Surface energy and band gap for a set of films with (010) faces

We calculated the surface energy and band gap of 13 films with (010) faces with r2SCAN. The calculations used GPAW. The table gives the results.

| crystal | crystal structure | film | surface energy (J/m²) | band gap (eV) |
|---|---|---|---|---|
| BaSnS2(010) | P2_1/c | 18.7 Å | 0.249 | 2.2 |
| Ge6TeSe5(010) | Cm | 11.9 Å | 0.308 | 1.0 |
| PbF2(010) | Pnma | 9.6 Å | 0.362 | 4.7 |
| Al2GaBi3(010) | Imm2 | 13.5 Å | 0.501 | 0.3 |
| Ga3Sb2As(010) | Imm2 | 19.0 Å | 0.567 | 0.6 |
| ZrHfO4(010) | Pmmn | 7.1 Å | 1.230 | 4.0 |
| IrGe(010) | Pnma | 3.6 Å | 1.246 | 0.0 |
| MoP2(010) | Cmc2_1 | 16.7 Å | 1.364 | 0.0 |
| TiAl2(010) | Pmmn | 5.6 Å | 1.642 | 0.0 |
| Cu2Pt(010) | P2_1/m | 5.4 Å | 1.917 | 0.0 |
| OsP2(010) | Pnnm | 17.7 Å | 1.988 | 0.8 |
| NiRuGe2(010) | Pmn2_1 | 16.8 Å | 2.426 | 0.0 |
| HfCoNiSi2(010) | C2/m | 7.4 Å | 2.570 | 0.0 |

The surface energy ranges from 0.249 J/m² for BaSnS2(010) to 2.570 J/m² for HfCoNiSi2(010). In most cases, a higher surface energy goes with a smaller band gap.

OsP2(010) and IrGe(010) go against this trend. The surface energy of OsP2(010) is higher (1.988 J/m² against 1.246 J/m²). Yet its band gap is larger: 0.8 eV against 0.0 eV. Likewise, PbF2(010) has a higher surface energy than BaSnS2(010) (0.362 J/m² vs. 0.249 J/m²) but a larger band gap (4.7 eV vs. 2.2 eV). The surface energy of ZrHfO4(010) (1.230 J/m²) is close to that of IrGe(010) (1.246 J/m²). The band gap, however, is 4.0 eV for ZrHfO4(010) and 0.0 eV for IrGe(010).